The following 6 crystals with the fcc structure were calculated with r2SCAN in VASP, and the table gives their lattice parameter a and longitudinal speed of sound.

```
crystal	a (Å)	longitudinal speed of sound (km/s)
Co	3.5142	6.30
Ir	3.8522	5.58
Mg	4.4829	5.83
Sc	4.6528	5.04
Y	5.1010	3.70
Pm	5.1694	2.91
```

A higher longitudinal speed of sound mostly goes with a smaller lattice parameter a in this set. A counterexample is Mg against Ir: its longitudinal speed of sound is higher (5.83 km/s against 5.58 km/s), but its lattice parameter a of 4.4829 Å is larger than the 3.8522 Å of Ir. The longitudinal speed of sound ranges from 2.91 km/s for Pm to 6.30 km/s for Co.